### Comparing crystals that contain selenium by volume per atom, density of states near the Fermi level and formation energy

The following table holds results for 8 crystals that contain selenium, namely their volume per atom, density of states near the Fermi level and formation energy. These were computed with PBE+D3(BJ) in GPAW. The mean atomic mass in the table is not a result of the calculations. It follows directly from the chemical formula.

```
crystal      structure  volume per atom (Å³)  mean atomic mass (u)  DOS within 0.2 eV of the Fermi level (states/eV per atom)  formation energy (eV/atom)
ZrHf2Te2Se4       C2/m                25.928                113.25                                                        0.2                      -1.162
ZrHfTe2Se2        C2/m                26.635                113.81                                                        0.2                      -1.087
TaSn2Se2S4       P-3m1                22.139                 78.28                                                        0.3                      -0.627
ZrHfTaSe6           Cm                22.937                102.72                                                        0.3                      -1.143
ReWTe2Se2         P3m1                21.518                130.53                                                        0.5                      -0.115
TaMoTe2Se2        P3m1                22.653                115.01                                                        0.5                      -0.499
RhSe2        CdI2 type                18.871                 86.95                                                        0.6                      -0.376
NbTeSe           P-3m1                23.243                 99.83                                                        1.0                      -0.636
```

Looking at the formation energy column, ReWTe2Se2 comes out on top with -0.115 eV/atom and ZrHf2Te2Se4 at the bottom with -1.162 eV/atom. In this table, a higher formation energy mostly goes along with a smaller volume per atom. One exception is ZrHfTe2Se2 compared with ZrHf2Te2Se4: its formation energy is higher, -1.087 eV/atom against -1.162 eV/atom, but its volume per atom of 26.635 Å³ is larger than the 25.928 Å³ of ZrHf2Te2Se4. The 3 crystals that contain zirconium have a mean formation energy of -1.131 eV/atom, against -0.451 eV/atom for the rest. Not every crystal considered here is necessarily one that can be made, and calculations like these do not settle the question. Some exist only on paper.